**Data set of crystals of 5 elements: formation energy and band gap**

For 8 crystals of 5 elements we calculated the formation energy and band gap with PBE, using VASP 6.6.1, and collected the results in the table below.

```
crystal         structure  formation energy (eV/atom)  band gap (eV)
Cd4Hg4Te3Se4S        Imm2                      −0.348          0.000
Ga3InAsPN2             Cm                      −0.144          0.000
AlGaInBSb4             Cm                       0.141          0.000
BaNaZrBiO6       P4_2/mmc                      −2.200          1.115
Al8Ni2CuAgPt4        Imm2                      −0.670          0.000
V2CoNiSiGe     I2_12_12_1                      −0.367          0.000
SiGeSn2C2N8            Pm                       0.405          0.956
Al2Ga8Sb6AsP3          P1                      −0.231          0.272
```

SiGeSn2C2N8 has the highest formation energy in the table, at 0.405 eV/atom. The lowest formation energy belongs to BaNaZrBiO6, at −2.200 eV/atom. The formation energy and the band gap do not follow each other in any clear way here. The band gaps here were computed with PBE, which usually gives smaller values than measurement. Some of the crystals listed exist only on paper. Calculations like these do not show which of them can be made.